Below are the band gaps of 11 crystals that contain sulfur. The calculations used LDA as implemented in ABINIT 10.8.3. Before the calculations, each structure was relaxed using r2SCAN+D3(BJ). The mean atomic mass is not a calculated result. It follows directly from the formula.

```
crystal     structure  mean atomic mass (u)  band gap (eV)
BPS4             I222                 28.34           1.80
TiTa2MoS8        Pmm2                 63.52           0.00
SiSn3Se4S4      P-3m1                 69.03           0.24
W2Mo2SeS7        P3m1                 71.91           0.73
InS         rock salt                 73.44           0.00
ZrSn3Se4S4      P-3m1                 74.29           0.52
W3MoS8            R3m                 75.33           0.92
TaS2         P6_3/mmc                 81.69           0.00
SI2            rutile                 95.29           0.86
WSeS               Cm                 98.29           0.93
W2Se3S           P3m1                106.11           0.88
```

In this table the mean atomic mass and the band gap show no clear relation.

Not all of these crystals are necessarily possible to make, and calculations of this kind cannot decide this. Some exist only on paper.